### Crystals of four elements: volume per atom, band gap, effective electron mass and formation energy

Below are 8 crystals of four elements with their volume per atom, band gap, effective electron mass and formation energy, calculated with r2SCAN using VASP 6.6.1.

```
crystal        structure  volume per atom (Å³)  band gap (eV)  electron mass (mₑ)  formation energy (eV/atom)
Al2InSb2As            Cm                  28.8           0.97                0.09                      -0.327
Al5Ga2In3As10         Pm                  24.4           1.03                0.09                      -0.506
YAlIn2N4            Ama2                  14.7           1.06                0.16                      -0.838
CsRbPt3S4           Cmmm                  26.5           1.73                1.01                      -0.881
ScAl2Ga3N6         P-4m2                  11.6           2.82                0.29                      -1.161
CdCoC2O6             R-3                  10.4           1.55                2.66                      -1.474
Lu2ScInN4          I-4m2                  12.8           1.06                0.31                      -1.554
YScAlN3             P3m1                  11.4           0.73                0.31                      -1.730
```

On the whole, the formation energy and the volume per atom rise together, though not in every case. Compare Al5Ga2In3As10 and CsRbPt3S4. The formation energy is -0.506 eV/atom for Al5Ga2In3As10 and -0.881 eV/atom for CsRbPt3S4, so Al5Ga2In3As10 has the higher formation energy. Still, its volume per atom of 24.4 Å³ is smaller than the 26.5 Å³ of CsRbPt3S4.

The largest volume per atom belongs to Al2InSb2As (28.8 Å³), the smallest volume per atom to CdCoC2O6 (10.4 Å³). Crystals that contain nitrogen (4 of them) average 12.6 Å³ in volume per atom, against 22.5 Å³ for the remainder.